Here are 16 crystals of space group C2/c with their density, band gap and mean nearest-neighbour distance. None of these numbers were measured. They come from WC calculations run in SIESTA 5.4.2.

| crystal | density (g/cm³) | band gap (eV) | mean nearest-neighbour distance (Å) |
|---|---|---|---|
| VPO5 | 3.409 | 1.3 | 1.622 |
| TaPO5 | 5.459 | 3.6 | 1.657 |
| NbPO5 | 3.793 | 2.8 | 1.658 |
| CaO2 | 3.271 | 2.8 | 1.794 |
| BaC2 | 3.958 | 1.9 | 1.837 |
| Ta2O5 | 8.855 | 3.1 | 1.895 |
| Li2PbO2 | 5.746 | 2.3 | 1.926 |
| LiNbO3 | 4.066 | 3.5 | 1.952 |
| LuTaO4 | 9.920 | 3.9 | 1.958 |
| ScInN2 | 6.452 | 1.6 | 2.244 |
| BaS2 | 3.896 | 1.2 | 2.479 |
| TiSiGe | 5.543 | 0.0 | 2.575 |
| HfSiGe | 9.273 | 0.0 | 2.668 |
| ZrSiGe | 6.202 | 0.0 | 2.692 |
| MgZn2 | 5.457 | 0.0 | 2.735 |
| BaSe2 | 5.071 | 0.4 | 2.758 |

The band gap and the mean nearest-neighbour distance tend to move in opposite directions. Where the band gap is larger, the mean nearest-neighbour distance is usually smaller. Not every crystal fits. LuTaO4 has a larger band gap than VPO5, 3.9 eV against 1.3 eV. Yet its mean nearest-neighbour distance is larger, 1.958 Å against 1.622 Å. At the top for mean nearest-neighbour distance stands BaSe2, with 2.758 Å. At the bottom stands VPO5, with 1.622 Å. The series TiSiGe 2.575 Å, ZrSiGe 2.692 Å, HfSiGe 2.668 Å swaps one element for the next one down its group. The mean nearest-neighbour distance goes up at some steps and down at others.

Band gaps calculated with WC are usually smaller than measured ones.